This table covers 13 crystals that contain platinum. Their shortest interatomic distances come from PBEsol calculations run in the unnamed code. Of the quantities shown, the mean atomic mass is the one set by the formula alone.

| crystal | mean atomic mass (u) | shortest distance (Å) |
|---|---|---|
| ScPt (CsCl type) | 120.0 | 2.824 |
| TiPt3 (Cu3Au type) | 158.3 | 2.757 |
| VPt3 (Cu3Au type) | 159.0 | 2.737 |
| SnPt (NiAs type) | 156.9 | 2.720 |
| Hg4Pt (Im-3m) | 199.5 | 2.697 |
| AlPt3 (I4/mcm) | 153.1 | 2.576 |
| Ga2Pt (cubic Laves) | 111.5 | 2.543 |
| PtGe (Pnma) | 133.9 | 2.483 |
| K2PtBr4 (P4/mmm) | 84.7 | 2.432 |
| Mn3Pt (P6_3/mmc) | 90.0 | 2.343 |
| LaPt3Si (P4mm) | 150.4 | 2.307 |
| PtS (P4_2/m) | 113.6 | 2.304 |
| CoPt3O6 (Cmmm) | 74.0 | 1.961 |

ScPt has the largest shortest interatomic distance, 2.824 Å, while CoPt3O6 has the smallest, 1.961 Å. In most pairs, the crystal with the higher mean atomic mass also has the larger shortest interatomic distance. Compare Hg4Pt with ScPt: the mean atomic mass is 199.5 u against 120.0 u, while the shortest interatomic distance is 2.697 Å against 2.824 Å, so Hg4Pt has the smaller shortest interatomic distance despite the higher mean atomic mass.